### Computed density of states near the Fermi level and formation energy of crystals of four elements

This table records the calculated density of states near the Fermi level and formation energy for 11 crystals of four elements. All calculations were done with PBE in Quantum ESPRESSO.

| crystal | DOS within 0.2 eV of the Fermi level (states/eV per atom) | formation energy (eV/atom) |
|---|---|---|
| ZrNbPb2O6 (P4/mmm) | 0.38 | −2.198 |
| Ca2ScAuO4 (P4/mmm) | 0.27 | −2.109 |
| BaCaRu2O6 (Imm2) | 0.38 | −1.740 |
| AlGaHg2O4 (P-3m1) | 0.46 | −1.437 |
| Zr2VCN2 (Immm) | 0.50 | −1.185 |
| PdPtSiGe (Pmn2_1) | 0.24 | −0.528 |
| LaZn2AlAs (P4/nmm) | 0.33 | −0.461 |
| Ta3VWC5 (R3m) | 0.42 | −0.438 |
| HfTi2V2Si3 (Pm) | 0.81 | −0.379 |
| Al3FeNi3Ag (P4mm) | 0.64 | −0.365 |
| GaInBAs3 (P3m1) | 0.05 | 0.070 |

The highest density of states near the Fermi level in the table was found for HfTi2V2Si3 (0.81 states/eV per atom), the lowest density of states near the Fermi level for GaInBAs3 (0.05 states/eV per atom). In this table, the density of states near the Fermi level and the formation energy showed no clear relation. We compared the 3 crystals that contain vanadium with the rest: their mean density of states near the Fermi level was 0.58 states/eV per atom, compared with 0.34 states/eV per atom for the others.